For 9 point defects in crystals that contain tellurium, the maximum shift of a host atom, defect formation energy and density of states near the Fermi level were calculated with PBEsol using the unnamed code, and the results are collected in the following table.

```
crystal,crystal structure,defect,max. shift of a host atom (Å),defect formation energy (eV),DOS within 0.4 eV of the Fermi level (states/eV per atom)
NbTe2,C2/m,"Nb vacancy (site 1 of 2), cell of 26 atoms",0.060,3.1,0.52
In3Te4,Fd-3m,"Te-on-In antisite (6-fold site), cell of 28 atoms",0.077,1.9,0.41
Cu2SiTe3,Imm2,"Cu-on-Si antisite, cell of 30 atoms",0.079,0.0,0.33
CuBiTeO,P4/nmm,"O vacancy, cell of 31 atoms",0.155,3.1,0.16
MnTe,NiAs type,"Mn interstitial, cell of 37 atoms",0.166,1.1,0.51
ZrTaTe2Se2,P2/m,"Te-on-Ta antisite, cell of 24 atoms",0.193,2.6,0.45
La4InTe3,I4/mmm,"In interstitial, cell of 33 atoms",0.370,2.6,0.55
Y8SbAs3Te4,R-3m,"Y interstitial, cell of 33 atoms",0.502,4.5,0.47
GeSn2Te4,C2/m,"Kr interstitial, cell of 36 atoms",3.153,2.2,0.43
```

Here, defect formation energy and density of states near the Fermi level vary without any clear connection between them. Among these crystals, the highest density of states near the Fermi level belongs to the In interstitial in La4InTe3 (0.55 states/eV per atom) and the lowest density of states near the Fermi level to the O vacancy in CuBiTeO (0.16 states/eV per atom).